We calculated the band gaps of 14 crystals that contain caesium with PBE, running Quantum ESPRESSO, and the values are set out in the table below. The mean atomic mass was derived from the formula of each crystal rather than from the calculations.

| crystal | band gap (eV) | mean atomic mass (u) |
|---|---|---|
| Cs3RbF4 (Cmmm) | 5.25 | 70 |
| Cs2Ca2Br3Cl3 (P-3m1) | 4.29 | 69 |
| CsMgI3 (P6_3/mmc) | 3.20 | 108 |
| Cs2HgO2 (I4/mmm) | 2.20 | 100 |
| Cs2S (P6_3/mmc) | 2.11 | 99 |
| Cs3Sb2Br9 (P-3m1) | 2.01 | 97 |
| CsLaNb2O7 (P4/mmm) | 1.63 | 52 |
| Cs4SnPb3I12 (I4/m) | 1.30 | 140 |
| CsAuI3 (I4/mmm) | 0.78 | 142 |
| CsRbSn2I6 (P4/mmm) | 0.48 | 122 |
| CsW2C6 (Fd-3m) | 0.00 | 64 |
| CsMn2Bi2 (I4/mmm) | 0.00 | 132 |
| CsYMn2O6 (P-6m2) | 0.00 | 43 |
| CsMn2P2 (I4/mmm) | 0.00 | 61 |

Crystals that contain manganese, of which there were 3, had a mean band gap of 0.00 eV, compared with 2.11 eV for all others. The band gap and the mean atomic mass did not show any clear connection here.